This section collects Fermi velocity and mean nearest-neighbour distance for 10 crystals that contain nickel. All values are my own r2SCAN results from the unnamed code.

```
crystal,structure,mean Fermi velocity (×10⁵ m/s),mean nearest-neighbour distance (Å)
BeNi,CsCl type,4.329,2.2414
NiPdSi,half-Heusler,7.326,2.4032
AlNi2Mo,Heusler,3.472,2.5380
NiRh2,Immm,2.802,2.5810
NiW,Pmma,4.023,2.5913
NiCu2Hg,P4/mmm,5.810,2.6407
TaAl2Ni,Heusler,3.319,2.6536
Ni2AuSn,P4/mmm,4.061,2.6776
NiPd2Sn,Heusler,6.214,2.6930
NiI,rock salt,5.682,2.7200
```

In this set, knowing the Fermi velocity of a crystal tells little about its mean nearest-neighbour distance. At the top end of Fermi velocity is NiPdSi with 7.326 ×10⁵ m/s. At the bottom end is NiRh2 with 2.802 ×10⁵ m/s.